Calculated values of distance to the site's neighbours and substitution energy for 11 lanthanum-doped crystals are given below. All runs used PBEsol in GPAW 26.7.0.

| crystal | crystal structure | defect | mean distance to neighbours (Å) | substitution energy (eV) |
|---|---|---|---|---|
| BaF2 | fluorite | La-doped, cell of 24 atoms | 2.43 | 1.31 |
| CeB6 | Pm-3m | La-doped, cell of 28 atoms | 3.02 | −0.39 |
| YScGaAu | P-43m | La-doped, cell of 32 atoms | 3.11 | 0.47 |
| SrB4S7 | Pmn2_1 | La-doped, cell of 48 atoms | 3.19 | 0.75 |
| SrSi2 | P4_132 | La-doped, cell of 48 atoms | 3.23 | −0.22 |
| BaSrAlGa3 | P3m1 | La-doped, cell of 24 atoms | 3.39 | −0.42 |
| BaGa6Ir | P4/mmm | La-doped, cell of 32 atoms | 3.40 | −0.70 |
| BaNi2P4 | I4/mmm | La-doped, cell of 28 atoms | 3.47 | −0.33 |
| Y | hcp | La-doped, cell of 36 atoms | 3.56 | 0.10 |
| BaMn2As2 | I4/mmm | La-doped, cell of 25 atoms | 3.64 | 0.22 |
| Ba | bcc | La-doped, cell of 32 atoms | 4.09 | 0.69 |

At the top of the range for distance to the site's neighbours stood La-doped Ba with 4.09 Å, and at the bottom stood La-doped BaF2 with 2.43 Å. Comparing the substitution energy with the distance to the site's neighbours gave no clear pattern for this set.

Energies of the neutral defects were referenced to the pure elements, with which atoms were exchanged.